A table of ionisation energy, minimum direct gap and electron affinity for films that contain cadmium

The table lists the ionisation energy, minimum direct gap and electron affinity of 7 films that contain cadmium. All values were calculated with AM05 in SIESTA. Before these calculations, all structures had been relaxed with PBE.

```json
[
  {"crystal": "CdHg4Se5(100)", "crystal structure": "I-4m2", "film": "6.6 Å", "ionisation energy (eV)": 5.374, "minimum direct gap (eV)": 1.03, "electron affinity (eV)": 4.3},
  {"crystal": "Cd4SeS3(11-20)", "crystal structure": "P3m1", "film": "8.5 Å", "ionisation energy (eV)": 6.042, "minimum direct gap (eV)": 1.94, "electron affinity (eV)": 4.1},
  {"crystal": "CdTe(10-10)", "crystal structure": "wurtzite", "film": "8.1 Å", "ionisation energy (eV)": 5.353, "minimum direct gap (eV)": 1.53, "electron affinity (eV)": 3.8},
  {"crystal": "ZnCd2Te3(11-20)", "crystal structure": "P3m1", "film": "9.1 Å", "ionisation energy (eV)": 5.302, "minimum direct gap (eV)": 1.63, "electron affinity (eV)": 3.7},
  {"crystal": "CdZnS2(11-20)", "crystal structure": "P3m1", "film": "6.0 Å", "ionisation energy (eV)": 6.110, "minimum direct gap (eV)": 2.48, "electron affinity (eV)": 3.6},
  {"crystal": "Mg4CdSe5(11-20)", "crystal structure": "R3m", "film": "8.5 Å", "ionisation energy (eV)": 5.950, "minimum direct gap (eV)": 2.42, "electron affinity (eV)": 3.5},
  {"crystal": "MgCdSe2(11-20)", "crystal structure": "P3m1", "film": "4.3 Å", "ionisation energy (eV)": 6.190, "minimum direct gap (eV)": 2.86, "electron affinity (eV)": 3.3}
]
```

The electron affinity is largest for CdHg4Se5(100), at 4.3 eV, and smallest for MgCdSe2(11-20), at 3.3 eV. Crystals with a larger electron affinity tend to have a smaller minimum direct gap. An exception is Cd4SeS3(11-20). Its electron affinity of 4.1 eV is larger than the 3.8 eV of CdTe(10-10). Its minimum direct gap of 1.94 eV is larger than the 1.53 eV of CdTe(10-10).